# Maximum gap near the Fermi level and maximum shift of a host atom of mercury vacancies

Below, the maximum gap near the Fermi level and maximum shift of a host atom of 7 mercury vacancies are shown. These values were obtained from r2SCAN calculations in the unnamed code.

| crystal | crystal structure | defect | max. gap near the Fermi level (eV) | max. shift of a host atom (Å) |
|---|---|---|---|---|
| HgCdTe2 | Cm | Hg vacancy (site 2 of 3), cell of 35 atoms | 0.56 | 0.285 |
| Cd3HgTe2SeS | Cm | Hg vacancy, cell of 31 atoms | 0.76 | 0.415 |
| Zn3CdHg3Te7 | R3m | Hg vacancy (site 3 of 3), cell of 41 atoms | 0.37 | 0.332 |
| HgP4 | P2_1/c | Hg vacancy, cell of 39 atoms | 0.92 | 0.566 |
| AgHgAsS3 | Cc | Hg vacancy, cell of 35 atoms | 1.61 | 0.612 |
| ZnHg2Te3 | Cm | Hg vacancy (site 4 of 4), cell of 23 atoms | 0.49 | 0.285 |
| CdHgTeS | P-4m2 | Hg vacancy, cell of 31 atoms | 0.62 | 0.953 |

The crystals that contain sulfur number 3. A mean maximum shift of a host atom of 0.660 Å is found for them, against 0.367 Å for the rest. A tendency is seen between maximum gap near the Fermi level and maximum shift of a host atom. Where the maximum gap near the Fermi level is larger, the maximum shift of a host atom is mostly larger too. One exception is the Hg vacancy in HgP4 compared with the Hg vacancy in CdHgTeS: the Hg vacancy in HgP4 has the larger maximum gap near the Fermi level of the two (0.92 eV against 0.62 eV), yet its maximum shift of a host atom is smaller (0.566 Å against 0.953 Å).